Minimum direct gaps for a set of crystals of three elements

Calculated minimum direct gaps are given for 18 crystals of three elements. The calculations used HSE06 and were run in Quantum ESPRESSO 7.5. The crystal structures had been relaxed with PBEsol before these calculations. Mean atomic masses in the table are derived from the formulae, not from the calculations.

| crystal | minimum direct gap (eV) | mean atomic mass (u) |
|---|---|---|
| Li3PO4 (Pmn2_1) | 7.96 | 14.47 |
| LiNbF6 (R-3) | 7.43 | 26.73 |
| TiSiO4 (I-4) | 6.12 | 23.32 |
| KBrO3 (P2_1/m) | 5.77 | 33.40 |
| Na4Br3Cl (Pm-3m) | 5.51 | 45.89 |
| SrCN2 (R-3m) | 5.40 | 31.91 |
| BaIBr (half-Heusler) | 5.23 | 114.71 |
| TiZnO3 (R-3) | 4.77 | 32.25 |
| LiNbO3 (C2/m) | 4.56 | 29.57 |
| La4Ti3O12 (R-3) | 4.53 | 46.91 |
| LaAlH6 (R-3m) | 4.13 | 21.49 |
| CuScO2 (P6_3/mmc) | 3.93 | 35.12 |
| Ca2RuH6 (Fm-3m) | 3.87 | 20.81 |
| Sr2RuH6 (Fm-3m) | 3.66 | 31.37 |
| AgHF2 (R-3m) | 3.50 | 36.72 |
| NaNbO3 (Cmcm) | 3.09 | 32.78 |
| NaLiS2 (P3m1) | 2.31 | 23.51 |
| TiSi2C3 (P3m1) | 2.11 | 23.34 |

No clear dependence of the minimum direct gap on the mean atomic mass can be read from the table. A similar mean atomic mass does not imply a similar minimum direct gap: TiSiO4 and NaLiS2 have mean atomic masses of 23.32 u and 23.51 u, but minimum direct gaps of 6.12 eV and 2.31 eV. The largest minimum direct gap in the table belongs to Li3PO4 (7.96 eV), the smallest to TiSi2C3 (2.11 eV).